Comparison of point defects in crystals that contain magnesium by maximum atomic spin moment and maximum gap near the Fermi level

We calculated the maximum atomic spin moment and maximum gap near the Fermi level of 10 point defects in crystals that contain magnesium with HSE06 in the unnamed plane-wave code and list the results below.

```
crystal,crystal structure,defect,max. spin moment of an atom (μB),max. gap near the Fermi level (eV)
MgGeP2,I-42d,6.25% Ag,0.1,1.411
Mg2PN3,Cmc2_1,12.5% Sb,0.2,1.398
MgSiN2,Pna2_1,12.5% Sb,0.2,1.206
MgGeO3,R-3,"P-doped, cell of 40 atoms",0.4,2.269
MgO2,Pa-3,"Bi-doped, cell of 48 atoms",0.5,2.820
Mg2ZnSe2S,Cmc2_1,"Cu-doped, cell of 48 atoms",0.5,2.171
Mg2V2O7,C2/m,"O vacancy (4-fold site), cell of 32 atoms",0.8,2.409
MgO,rock salt,3.7% Nb,1.7,4.191
MgAl2O4,Cmcm,"Co-doped, cell of 70 atoms",3.1,3.212
Mg2AlAgS4,I-42m,"Fe-doped, cell of 64 atoms",3.6,3.283
```

Crystals with a larger maximum gap near the Fermi level tend to have a larger maximum atomic spin moment as well. One departure from this trend concerns MgGeP2 with 6.25% Ag and MgSiN2 with 12.5% Sb. Although the maximum gap near the Fermi level of MgGeP2 with 6.25% Ag is larger (1.411 eV versus 1.206 eV), its maximum atomic spin moment is smaller (0.1 μB versus 0.2 μB). Among these crystals, the maximum atomic spin moment is largest for Fe-doped Mg2AlAgS4 (3.6 μB) and smallest for MgGeP2 with 6.25% Ag (0.1 μB).